# A table of density, transverse speed of sound, bulk modulus and formation energy for crystals of space group R3m

Below are the density, transverse speed of sound, bulk modulus and formation energy of 6 crystals of space group R3m. All values were calculated with PET-OMat-S in UPET.

```
crystal       density (g/cm³)  transverse speed of sound (km/s)  bulk modulus (GPa)  formation energy (eV/atom)
CoNi2Pt2                14.42                             2.564              211.95                     -0.0239
TaSiC2                   7.80                             3.368              192.76                      0.0640
Ti4CrFe2Ni               6.51                             3.200              167.57                     -0.2956
Ga5As4P                  4.86                             2.863               62.71                     -0.3423
Mg2Zn5Te6S               4.72                             1.921               40.48                     -0.5920
Cs2Rb2Au7Sn2             8.08                             1.138               32.31                     -0.3881
```

CoNi2Pt2 has the highest bulk modulus in the table, 211.95 GPa, and Cs2Rb2Au7Sn2 has the lowest, 32.31 GPa. As a tendency, the formation energy increases with the bulk modulus, so crystals with a higher bulk modulus mostly show a higher formation energy. CoNi2Pt2 goes against this tendency: its bulk modulus is higher than that of TaSiC2 (211.95 GPa against 192.76 GPa), yet its formation energy is lower (-0.0239 eV/atom against 0.0640 eV/atom).